## Bromine-doped crystals: maximum gap near the Fermi level and substitution energy

Each row gives maximum gap near the Fermi level and substitution energy for one of 13 bromine-doped crystals. The numbers were calculated with PBE, using GPAW 26.7.0.

```
crystal,crystal structure,defect,max. gap near the Fermi level (eV),substitution energy (eV)
Li2S,Immm,"Br-doped, +3.6% biaxial strain in the (110) plane, cell of 24 atoms",2.951,1.882
Mg2SeS,P3m1,"Br-doped, cell of 32 atoms",2.506,1.641
CuCl,zinc blende,"Br-doped, cell of 32 atoms",0.521,0.222
RbI,rock salt,"Br-doped, cell of 32 atoms",3.784,-0.382
Sb4Te3S3,–,"Br-doped, sheet, cell of 20 atoms",0.481,-0.055
Al2SeS,–,"Br-doped, sheet, cell of 36 atoms",1.846,1.094
CdS,wurtzite,"Br-doped, +0.75% biaxial strain in the (0001) plane, cell of 36 atoms",1.029,0.640
Mg2ZnCl6,–,"Br-doped, sheet, cell of 27 atoms",4.548,0.373
MgZnSeS,Pmm2,"Br-doped, cell of 32 atoms",1.867,1.234
GaTe,–,"Br-doped, sheet, cell of 36 atoms",1.266,0.369
GaSe,–,"Br-doped, sheet, cell of 36 atoms",1.569,1.098
ZrTi3O8,C222,"Br-doped, cell of 36 atoms",2.402,4.700
GaCuSeS,Cc,"Br-doped, +0.75% biaxial strain in the (001) plane, cell of 32 atoms",0.243,1.355
```

Sorting by maximum gap near the Fermi level does not bring any clear order into the substitution energy. Br-doped Mg2ZnCl6 has the largest maximum gap near the Fermi level here (4.548 eV). Br-doped GaCuSeS has the smallest (0.243 eV). We treat the defects as neutral. Defect energies refer to exchange of atoms with the pure elements.